Distance to the site's neighbours and gap between filled and empty levels of point defects in crystals that contain vanadium

For 8 point defects in crystals that contain vanadium, distance to the site's neighbours and gap between filled and empty levels were calculated with r2SCAN in the unnamed plane-wave code and are tabulated below.

```
crystal   crystal structure                                                               defect  mean distance to neighbours (Å)  gap between filled and empty levels (eV)
Nb3VC2                 P3m1                                                                25% N                            2.164                                       0.0
VCr2AlO6                 R3                                           Sn-doped, cell of 40 atoms                            2.053                                       0.0
TaVO5                P2_1/m                                                                 5% N                            1.662                                       0.6
CaV2O6                 C2/m                                            S-doped, cell of 54 atoms                            2.061                                       2.3
BiVO4                I4_1/a                                                             6.25% Cl                            2.343                                       1.0
Na3VO4                I-42m  Hf-doped, +2.4% biaxial strain in the (001) plane, cell of 32 atoms                            1.946                                       0.1
LaVO4              I4_1/amd                                           Nb-doped, cell of 36 atoms                            1.841                                       3.6
Mg2V2O7                C2/m                                            P-doped, cell of 33 atoms                            2.199                                       0.7
```

Here the gap between filled and empty levels does not follow the distance to the site's neighbours in any evident way. Sn-doped VCr2AlO6 and S-doped CaV2O6 match closely in distance to the site's neighbours, at 2.053 Å and 2.061 Å, yet their gaps between filled and empty levels are 0.0 eV and 2.3 eV.